Crystals that contain lutetium: band gaps

The table lists band gaps for 13 crystals that contain lutetium, calculated with revPBE in Quantum ESPRESSO. All calculations used structures relaxed earlier with PBE. The formula alone gives the mean atomic mass. It is not a calculated result. The calculations leave open whether every crystal here can be made. Some exist only on paper.

```
crystal            band gap (eV)  mean atomic mass (u)
LaLuO3 (P3m1)               4.26                    72
LaLuO3 (P2_1/m)             4.10                    72
La3LuO6 (R-3)               4.07                    69
La6LuYO12 (R-3)             4.04                    64
La2LuAlO6 (Pm)              3.60                    58
LuAlGa2O6 (Cm)              2.76                    44
LuGa3O6 (Cm)                2.53                    48
LaLuS3 (P2_1/m)             1.98                    82
LuNbO4 (P-4m2)              1.82                    55
Lu2ZrS2N2 (P-6m2)           0.99                    76
LuSc3AlN5 (R3m)             0.29                    41
Lu6InAu (Pm-3)              0.00                   170
Lu6AuHg (Pm-3)              0.00                   181
```

Here the band gap says little about the mean atomic mass. Mean band gap: 3.40 eV for the 8 crystals that contain oxygen, 0.65 eV for the rest.